# Films that contain cobalt compared by mean nearest-neighbour distance, surface energy and work function

What this table holds is the mean nearest-neighbour distance, surface energy and work function of 11 films that contain cobalt. None of it is measured: every value comes from PBEsol calculations run in Quantum ESPRESSO.

| crystal | crystal structure | film | mean nearest-neighbour distance (Å) | surface energy (J/m²) | work function (eV) |
|---|---|---|---|---|---|
| FeCo2NiB2(110) | Fmm2 | 5.4 Å | 2.02 | 2.84 | 4.7 |
| CoCuSn2(10-10) | P-3m1 | 6.9 Å | 2.49 | 1.22 | 4.3 |
| CoNiIrSi6(11-20) | P3m1 | 3.9 Å | 2.29 | 1.63 | 4.8 |
| CoNiSi4(101) | P4/mmm | 6.2 Å | 2.27 | 1.50 | 5.1 |
| FeCo2(11-20) | P-3m1 | 6.2 Å | 2.38 | 2.81 | 4.4 |
| FeCoB2(100) | Pmn2_1 | 7.5 Å | 1.92 | 3.41 | 5.1 |
| CoNiSi2Ge2(11-20) | R3m | 5.8 Å | 2.34 | 1.46 | 4.8 |
| Co2Cu3(001) | Immm | 18.4 Å | 2.41 | 2.00 | 4.8 |
| Fe5Co2(110) | C2/m | 11.5 Å | 2.39 | 2.96 | 4.6 |
| HfCoW(110) | Fmmm | 4.3 Å | 2.42 | 2.59 | 4.1 |
| CoP(100) | Pnma | 7.5 Å | 2.18 | 2.41 | 5.2 |

Of all the crystals here, the work function is largest for CoP(100) (5.2 eV) and smallest for HfCoW(110) (4.1 eV). If you sort by mean nearest-neighbour distance, the work functions tend to drop as you go, so a larger mean nearest-neighbour distance mostly goes with a smaller work function. The tendency does not hold for every pair. CoNiIrSi6(11-20) has the larger mean nearest-neighbour distance (2.29 Å against 2.02 Å for FeCo2NiB2(110)), yet its work function of 4.8 eV is larger than that of FeCo2NiB2(110), at 4.7 eV.